## Results for crystals of space group P4mm that contain nitrogen: formation energy and lattice parameter c

The formation energy and lattice parameter c shown here for 8 crystals of space group P4mm that contain nitrogen come from HSE06 calculations run in the unnamed code.

```
crystal,formation energy (eV/atom),c (Å)
HfTiCN,-1.4109,8.897
Zr2Nb2CN3,-1.3535,9.050
Hf2Nb2CN3,-1.3357,9.030
Ti2Nb2CN3,-1.3252,8.634
TiNbCN,-1.1628,8.661
TiVCN,-1.1136,8.329
Nb2V2CN3,-0.8725,8.465
TiMoCN,-0.7096,8.592
```

Among these, Zr2Nb2CN3 has the largest lattice parameter c (9.050 Å) and TiVCN has the smallest lattice parameter c (8.329 Å). Crystals with a larger lattice parameter c tend to have a lower formation energy. TiMoCN doesn't follow this tendency: its lattice parameter c is larger than that of TiVCN (8.592 Å against 8.329 Å), yet its formation energy is higher (−0.7096 eV/atom against −1.1136 eV/atom).